Band gap, ionisation energy and electron affinity across a set of single layers

The table below lists the band gap, ionisation energy and electron affinity of 18 single layers, which I calculated with PBE in GPAW 26.7.0. The structures were not relaxed in these runs, as that had already been done with LDA.

```
crystal,band gap (eV),ionisation energy (eV),electron affinity (eV)
Zr2PtSnSe8,0.4,5.4,5.027
CdMoTeO6,3.2,7.8,4.616
Pb2SeS,1.4,4.2,2.825
SnSeS,1.0,6.1,5.086
ZnO,0.9,4.6,3.636
SnS2,0.8,6.3,5.469
BiSbTeSe2,0.9,5.5,4.610
PtSnSe4,0.8,5.4,4.562
Cd2SeS,0.5,5.1,4.615
Sn8Te3Se4S,0.5,3.9,3.353
PtSnS4,1.2,6.0,4.797
ZrSnS4,0.3,6.5,6.182
Ge2SeS,1.0,4.3,3.249
PbO,2.4,4.6,2.165
MgO,3.8,5.3,1.531
Sn2TeSe,0.4,3.8,3.400
WS2,2.0,5.7,3.692
TaReS4,1.4,5.7,4.299
```

- CdMoTeO6 had the highest ionisation energy in the table (7.8 eV), and Sn2TeSe had the lowest ionisation energy (3.8 eV).
- There was a general tendency for a larger electron affinity to go with a higher ionisation energy.
- This did not hold for Sn2TeSe compared with MgO. With a larger electron affinity of 3.400 eV against 1.531 eV, Sn2TeSe still had a lower ionisation energy, 3.8 eV against 5.3 eV.
- A close pair in electron affinity was CdMoTeO6 and Cd2SeS, at 4.616 eV and 4.615 eV. Their ionisation energy was not close at all: 7.8 eV and 5.1 eV.
- Averaged over the 9 crystals that contain selenium, the ionisation energy was 4.9 eV. For the others the mean was 5.8 eV.